Listed here are mean nearest-neighbour distance and density of states near the Fermi level for 13 films with (001) faces. The values were obtained from calculations with PBEsol in GPAW.

```
crystal,crystal structure,film,mean nearest-neighbour distance (Å),DOS within 0.2 eV of the Fermi level (states/eV per atom)
LaGa2(001),Imma,4.2 Å,2.7615,1.061
Ti2Pd3(001),Cmcm,4.6 Å,2.5145,0.975
Ta2W4Mo3(001),–,"14 Å, Ta at the surface",2.7038,0.927
Fe(001),fcc,3.4 Å,2.4192,0.869
MoB(001),Cmcm,4.6 Å,2.0091,0.821
MoGe2(001),–,"8 Å, Ge at the surface",2.6487,0.709
Ta2NbGe6(001),C222,13.5 Å,2.6085,0.647
In3Ag2(001),–,"11 Å, Ag at the surface",2.9422,0.467
ZnAl2(001),Immm,4.2 Å,2.7763,0.443
Ag(001),fcc,4.1 Å,2.8268,0.324
Au(001),fcc,4.2 Å,2.8687,0.321
NiB(001),Cmcm,4.5 Å,1.9232,0.286
MoSi2(001),I4/mmm,15.7 Å,2.5589,0.256
```

Of the listed crystals, LaGa2(001) has the highest density of states near the Fermi level, at 1.061 states/eV per atom, and MoSi2(001) the lowest, at 0.256 states/eV per atom. No clear relation between the density of states near the Fermi level and the mean nearest-neighbour distance is seen in this table.